## Maximum gap near the Fermi level and outward shift of the neighbours for point defects in crystals that contain indium

Listed below are 15 point defects in crystals that contain indium with their maximum gap near the Fermi level and outward shift of the neighbours, all calculated with PBE in VASP.

```
crystal     crystal structure                                                                         defect  max. gap near the Fermi level (eV)  mean outward shift of neighbours (Å)
GaIn5N6                  P3m1                                      N vacancy (site 1 of 6), cell of 35 atoms                               0.225                                -0.036
YAlInN3                  P3m1                             N vacancy (next to 3 Al and 3 Y), cell of 23 atoms                               0.303                                 0.063
Sc3AlInN5                 R3m                                      N vacancy (site 5 of 5), cell of 29 atoms                               0.541                                 0.104
Al2In2AsP3                R3m                            Al vacancy (next to 3 As and 1 P), cell of 31 atoms                               0.577                                 0.027
GaInN2                   P3m1                                      N vacancy (site 1 of 6), cell of 35 atoms                               0.580                                 0.026
AlInSbAs                  R3m  As-on-In antisite, −1.2% biaxial strain in the (0001) plane, cell of 28 atoms                               0.585                                -0.017
In2AsP                    R3m            P vacancy, +3% biaxial strain in the (0001) plane, cell of 27 atoms                               0.613                                -0.038
Sc6GaIn2N9              P-31m                                      N vacancy (site 1 of 3), cell of 35 atoms                               0.653                                 0.054
GaIn3P4                 P-43m                                            In-on-Ga antisite, cell of 32 atoms                               0.656                                 0.145
Al3InSb4                 Pmm2                              In-on-Al antisite (site 2 of 2), cell of 32 atoms                               0.699                                 0.127
AlIn5P6                    Pm                              Al-on-In antisite (site 1 of 5), cell of 24 atoms                               0.813                                -0.132
Cs2InAgCl6              Fm-3m                                            Ag-on-Cs antisite, cell of 30 atoms                               0.888                                 0.008
ZnIn2S4                spinel                                            Zn-on-In antisite, cell of 28 atoms                               1.003                                -0.077
ZnIn2O4                spinel                                                   Zn vacancy, cell of 27 atoms                               1.201                                 0.184
Al3GaIn2N6                 Cm                              Ga-on-Al antisite (site 3 of 3), cell of 36 atoms                               1.464                                 0.056
```

The Zn vacancy in ZnIn2O4 has the largest outward shift of the neighbours in the table, at 0.184 Å, and the Al-on-In antisite in AlIn5P6 the smallest, at -0.132 Å. Here, maximum gap near the Fermi level and outward shift of the neighbours show no consistent connection.